# Effective electron mass, density and minimum direct gap for crystals that contain beryllium

We calculated the effective electron mass, density and minimum direct gap of 7 crystals that contain beryllium with LDA, using the unnamed code. The values are collected below.

```
crystal             electron mass (mₑ)  density (g/cm³)  minimum direct gap (eV)
ZnBe5O6 (Cm)                       0.6             3.87                    4.594
Be5CdO6 (Cm)                       0.6             4.35                    2.551
MgZn3Be2Se6 (P31m)                 0.1             4.86                    2.064
Zn3BeCd4S8 (Pm)                    0.2             4.64                    1.481
Zn3BeCd4Te8 (Pm)                   0.1             5.99                    0.937
Zn3BeCd4Se8 (Pm)                   0.1             5.69                    0.811
Be2Cd2HgTe5 (R3m)                  0.1             6.34                    0.496
```

Be2Cd2HgTe5 has the highest density, at 6.34 g/cm³. ZnBe5O6 has the lowest, at 3.87 g/cm³. Sorting by minimum direct gap roughly reverses the order by density: a larger minimum direct gap mostly goes with a lower density. An exception appears with MgZn3Be2Se6, whose minimum direct gap of 2.064 eV exceeds that of Zn3BeCd4S8 (1.481 eV). Its density, 4.86 g/cm³, is nevertheless higher than that of Zn3BeCd4S8, 4.64 g/cm³. The density increases step by step down the group: Zn3BeCd4S8 4.64 g/cm³, Zn3BeCd4Se8 5.69 g/cm³, Zn3BeCd4Te8 5.99 g/cm³.